Calculated with PBE in GPAW, the distance to the site's neighbours, substitution energy, density of states near the Fermi level and change in volume per atom of 11 point defects in crystals that contain aluminium are collected in the table below.

```
crystal    crystal structure                                                                 defect  mean distance to neighbours (Å)  substitution energy (eV)  DOS within 0.4 eV of the Fermi level (states/eV per atom)  change in volume (%)
BaHfAl4                F-43m                                             Ta-doped, cell of 24 atoms                           3.3129                      1.36                                                      0.589                 -1.13
BaAlGe                 P-6m2  Sn-doped, +2.25% biaxial strain in the (0001) plane, cell of 24 atoms                           2.7388                     -0.04                                                      0.532                  0.14
Al4W                    I4/m                                             Ta-doped, cell of 25 atoms                           2.8308                     -0.32                                                      0.467                  1.18
Al4CuIr                 I422                                             Ni-doped, cell of 24 atoms                           2.5284                      0.64                                                      0.404                 -0.42
Be5Al4Fe2               C2/m                                             Li-doped, cell of 33 atoms                           2.2869                      1.02                                                      0.394                  1.26
Al4RhIr               I4/mmm                                             Ni-doped, cell of 24 atoms                           2.5718                      0.94                                                      0.383                 -0.99
Al2Cu                 I4/mcm                                             Cd-doped, cell of 24 atoms                           3.0083                      0.65                                                      0.362                  1.71
ZnAl4Pd                 I222    Mg-doped, −1.2% biaxial strain in the (100) plane, cell of 24 atoms                           2.7053                      0.77                                                      0.353                  1.21
TiAl6W                  C2/m                                             Sn-doped, cell of 24 atoms                           2.8826                      1.34                                                      0.338                  2.13
ZnAl4Cu                 I422                                             Ag-doped, cell of 24 atoms                           2.7085                      0.53                                                      0.272                  2.40
LiAl                   Fd-3m                                             In-doped, cell of 32 atoms                           2.8418                      1.20                                                      0.220                  2.90
```

- Where change in volume per atom is larger, density of states near the Fermi level is usually lower.
- Against the tendency, Ta-doped Al4W shows a larger change in volume per atom than Ni-doped Al4RhIr (1.18 % vs. -0.99 %), while its density of states near the Fermi level is higher (0.467 states/eV per atom vs. 0.383 states/eV per atom).
- Change in volume per atom ranges from -1.13 % for Ta-doped BaHfAl4 up to 2.90 % for In-doped LiAl.

The defects are neutral, and their energies are for atoms exchanged with the pure elements.